Results for crystals that contain manganese: density, mean nearest-neighbour distance, net spin moment per atom and formation energy

We computed density, mean nearest-neighbour distance, net spin moment per atom and formation energy with PBEsol in the unnamed code for 8 crystals that contain manganese, and the table gives the results. Keep in mind that some of these crystals exist only on paper, and calculations like these cannot show whether all of them can be made.

| crystal | density (g/cm³) | mean nearest-neighbour distance (Å) | net moment per atom (μB) | formation energy (eV/atom) |
|---|---|---|---|---|
| Mn2NCl (Cm) | 4.95 | 1.986 | 0.00 | −0.399 |
| V2Mn2SiGe (P4mm) | 6.83 | 2.372 | 0.49 | −0.273 |
| MnCo4Ni3 (P-4m2) | 9.17 | 2.441 | 1.35 | 0.019 |
| MnGa2O4 (spinel) | 5.74 | 2.004 | 0.00 | −1.786 |
| MnPtTeSe (Pma2) | 9.90 | 2.614 | 0.81 | −0.103 |
| MnCoIr (Imma) | 12.61 | 2.502 | 1.75 | 0.215 |
| Mn4Fe7RhSi4 (P-43m) | 7.92 | 2.383 | 0.81 | −0.412 |
| Hf5MnAs4 (C2/m) | 11.47 | 2.653 | 0.14 | −0.857 |

The formation energy and the net spin moment per atom tend to go up together: where the formation energy is higher, the net spin moment per atom is mostly larger as well. The tendency does not hold for Mn2NCl compared with Hf5MnAs4. Although the formation energy of Mn2NCl is higher, at −0.399 eV/atom against −0.857 eV/atom, its net spin moment per atom of 0.00 μB is smaller than the 0.14 μB of Hf5MnAs4.